### Net spin moment per atom and density of states near the Fermi level for a set of crystals that contain oxygen

The table below lists the net spin moment per atom and density of states near the Fermi level of 8 crystals that contain oxygen, calculated with AM05 in VASP. I should mention that the geometries were relaxed with PBE before these calculations were done.

```
crystal,structure,net moment per atom (μB),DOS within 0.2 eV of the Fermi level (states/eV per atom)
MnZnO2,I4_1/amd,1.242,0.084
LaMnTlMoO6,F-43m,0.364,0.357
K2IrMoO6,P4/mmm,0.078,0.414
Mn2CoSnO6,R3,0.900,0.422
Mg2CoGeO4,R3m,0.375,0.466
Cr2FeAuO4,C2/m,1.125,0.479
NiBiSO2,P4mm,0.000,0.692
Cr2AuRuO4,C2/m,0.767,0.785
```

In this table, the density of states near the Fermi level and the net spin moment per atom are not related in any clear way. The density of states near the Fermi level is almost the same for K2IrMoO6 and Mn2CoSnO6, 0.414 states/eV per atom and 0.422 states/eV per atom, while the net spin moment per atom differs clearly, 0.078 μB against 0.900 μB. The smallest net spin moment per atom belongs to NiBiSO2, at 0.000 μB. The largest belongs to MnZnO2, at 1.242 μB.